**Minimum direct gaps of crystals of space group C2/c**

The table lists the minimum direct gaps of 8 crystals of space group C2/c, calculated with LDA in GPAW 26.7.0. PBEsol provides the relaxed crystal structures that these calculations start from. The mean atomic mass in the table follows from the formula rather than from the calculations.

```
crystal    minimum direct gap (eV)  mean atomic mass (u)
Hg2P3Cl                      1.580                  88.3
BiSbO4                       2.746                  65.8
In2O3                        1.207                  55.5
SbO2                         2.165                  51.3
Nb2O5                        2.701                  38.0
ZnCdSi2O6                    2.623                  33.0
NaVO3                        3.141                  24.4
NaMgBO3                      3.638                  17.7
```

Of all entries, NaMgBO3 has the largest minimum direct gap, at 3.638 eV, and In2O3 the smallest minimum direct gap, at 1.207 eV. Crystals with a higher mean atomic mass mostly have a smaller minimum direct gap. The tendency does not hold for BiSbO4 and SbO2. Although BiSbO4 has a higher mean atomic mass (65.8 u against 51.3 u), its minimum direct gap is larger than that of SbO2 (2.746 eV against 2.165 eV).